Crystals that contain bismuth, mean nearest-neighbour distance and density

I ran AM05 calculations in VASP for 14 crystals that contain bismuth, and the table collects their mean nearest-neighbour distance and density. The mean atomic mass needs no calculation and follows directly from each formula.

| crystal | structure | mean nearest-neighbour distance (Å) | mean atomic mass (u) | density (g/cm³) |
|---|---|---|---|---|
| GeBiSbTe4 | I-4m2 | 2.9988 | 131 | 6.8 |
| InGeBiTe4 | I-4m2 | 2.9812 | 130 | 6.9 |
| Ca6SnBiN2 | Fm-3m | 2.6288 | 60 | 4.3 |
| NaLiVBiO6 | R3 | 1.9378 | 39 | 5.1 |
| GeBiAsTe4 | I-4m2 | 2.9350 | 124 | 6.9 |
| NbBiSe4 | Cmmm | 2.6100 | 103 | 6.2 |
| AuPtSnBi | P3m1 | 2.7544 | 180 | 13.2 |
| Pt2SnBi | P-6m2 | 2.7371 | 179 | 14.1 |
| PtBi | NiAs type | 2.8022 | 202 | 14.9 |
| BaNaZrBiO6 | F-43m | 2.2466 | 56 | 6.4 |
| Nb3Bi | Pm-3n | 2.7277 | 122 | 10.9 |
| Bi2SO2 | Pnnm | 2.4412 | 96 | 9.2 |
| BaNaSnBiO6 | F-43m | 2.2328 | 58 | 6.8 |
| ScFeBi2O6 | R3 | 2.0564 | 61 | 7.8 |

As a rule, the larger the mean nearest-neighbour distance, the higher the mean atomic mass, although the trend is not strict. One case against the trend: for GeBiSbTe4 the mean nearest-neighbour distance is 2.9988 Å and the mean atomic mass is 131 u, for PtBi the mean nearest-neighbour distance is 2.8022 Å and the mean atomic mass is 202 u. The larger mean nearest-neighbour distance here comes with the lower mean atomic mass. InGeBiTe4 and AuPtSnBi likewise do not fit. Of the two, InGeBiTe4 has the larger mean nearest-neighbour distance, 2.9812 Å as opposed to 2.7544 Å, yet I get a mean atomic mass of 130 u for InGeBiTe4, which is lower than the 180 u of AuPtSnBi.